## Maximum zone-centre phonon frequency without LO shift and volume per atom of crystals that contain niobium

The table holds calculated maximum zone-centre phonon frequency without LO shift and volume per atom for 17 crystals that contain niobium. The method was MACE-MPA-0, and the program was MACE 0.3.16.

| crystal | structure | max. phonon at Γ, no LO shift (cm⁻¹) | volume per atom (Å³) |
|---|---|---|---|
| NbVO4 | Pmma | 637.5 | 18.7 |
| NbAu | P4/mmm | 128.7 | 18.2 |
| NbW2 | P-3m1 | 237.2 | 16.7 |
| NbVMo2 | P4/mmm | 264.6 | 15.8 |
| HfNbSn2O6 | P4/mmm | 626.8 | 14.0 |
| CsKNb2O6 | P4/mmm | 758.1 | 14.0 |
| Ba2NbRuO6 | Fm-3m | 684.2 | 13.9 |
| Ta3Nb4VC4 | P3m1 | 607.2 | 13.6 |
| NbCrSiC | Pmm2 | 358.7 | 12.2 |
| NbFeCoSi | F-43m | 302.6 | 12.1 |
| ScNbC2 | R-3m | 641.9 | 12.0 |
| NbV2WO8 | Pmmm | 651.2 | 11.6 |
| Zr2TiNbN4 | Pmmm | 533.2 | 11.4 |
| Ta2NbN3 | P-6 | 546.8 | 11.4 |
| NbW2CN2 | Pm | 616.4 | 11.2 |
| NbMo2CN2 | Pm | 498.7 | 11.1 |
| TaNb2CN2 | C2/m | 643.1 | 11.1 |

A similar maximum zone-centre phonon frequency without LO shift does not mean a similar volume per atom. NbVO4 and TaNb2CN2 show this. Their maximum zone-centre phonon frequency without LO shift values are 637.5 cm⁻¹ and 643.1 cm⁻¹. Their volume per atom values are 18.7 Å³ and 11.1 Å³. Sort the crystals by maximum zone-centre phonon frequency without LO shift. The volume per atom then rises and falls without a clear trend. On average, the volume per atom is 11.2 Å³ for the crystals that contain nitrogen, of which there are 5. It is 14.4 Å³ for the rest.

Whether all of these crystals can be made is not shown by calculations of this kind. Some exist only on paper.